## Reading a table of shear modulus, elastic constant C33, elastic constant C44 and elastic constant C11 for crystals of space group R-3m that contain carbon

Each row of the table is one of 8 crystals of space group R-3m that contain carbon, and the columns give the shear modulus, elastic constant C33, elastic constant C44 and elastic constant C11. These values were obtained by calculation with PET-OMat-S in UPET.

```
crystal  shear modulus (GPa)  C33 (GPa)  C44 (GPa)  C11 (GPa)
Ta4NbC5               174.83        493      212.1      531.1
ScTaC2                171.97        427      173.5      471.2
Ta3W2C5               165.24        513      185.7      549.4
ScNbC2                160.99        405      165.4      440.5
HfTi6C7               160.61        438      167.7      450.9
ScVC2                 152.74        396      173.2      416.3
Zr5C2N3               144.59        395      154.6      420.4
Nb5C2N3               123.69        402      162.8      428.7
```

Of all the crystals listed, Ta4NbC5 has the highest shear modulus and Nb5C2N3 the lowest shear modulus, with 174.83 GPa and 123.69 GPa. As a rough rule, crystals with a higher elastic constant C44 also tend to have a higher shear modulus.

The trend breaks for ScVC2 and ScNbC2: ScVC2 has a higher elastic constant C44 (173.2 GPa, against 165.4 GPa for ScNbC2), but the shear modulus of ScVC2 is lower, at 152.74 GPa against 160.99 GPa. The 3 crystals that contain tantalum have a mean shear modulus of 170.68 GPa. For the others the mean is 148.52 GPa. In ScVC2 152.74 GPa, ScNbC2 160.99 GPa, ScTaC2 171.97 GPa, a single element is replaced by the next one down its group each time, and the shear modulus goes up with each replacement.